Calculated change in volume per atom and distance to the site's neighbours of point defects in crystals that contain oxygen

For 8 point defects in crystals that contain oxygen, the change in volume per atom and distance to the site's neighbours come from calculations with CHGNet 0.3.0 in the chgnet package. The table collects them.

| crystal | crystal structure | defect | change in volume (%) | mean distance to neighbours (Å) |
|---|---|---|---|---|
| Bi2SeO2 | I4/mmm | 10% Pb | 3.71 | 2.5297 |
| Al2O3 | Pnnm | 16.7% P | 9.10 | 2.3167 |
| CaTiO3 | Pnma | P-doped, cell of 40 atoms | 5.20 | 2.2723 |
| TaNbO5 | Immm | Zr-doped, cell of 28 atoms | 1.53 | 2.1050 |
| ScAl2GaO6 | R3 | Ge-doped, cell of 40 atoms | -0.77 | 1.9828 |
| Nb2O5 | C2/c | W-doped, cell of 28 atoms | -1.16 | 1.9729 |
| BaCuO2 | Cmcm | 6.25% N | 0.50 | 1.8772 |
| HfO2 | P4_2/nmc | 12.5% Co | -3.29 | 1.8581 |

The largest distance to the site's neighbours belongs to Bi2SeO2 with 10% Pb, at 2.5297 Å. The smallest belongs to HfO2 with 12.5% Co, at 1.8581 Å. As a tendency, the distance to the site's neighbours is larger in crystals whose change in volume per atom is larger. Al2O3 with 16.7% P and Bi2SeO2 with 10% Pb go against this. Al2O3 with 16.7% P has a larger change in volume per atom (9.10 % against 3.71 %), yet its distance to the site's neighbours is smaller (2.3167 Å against 2.5297 Å).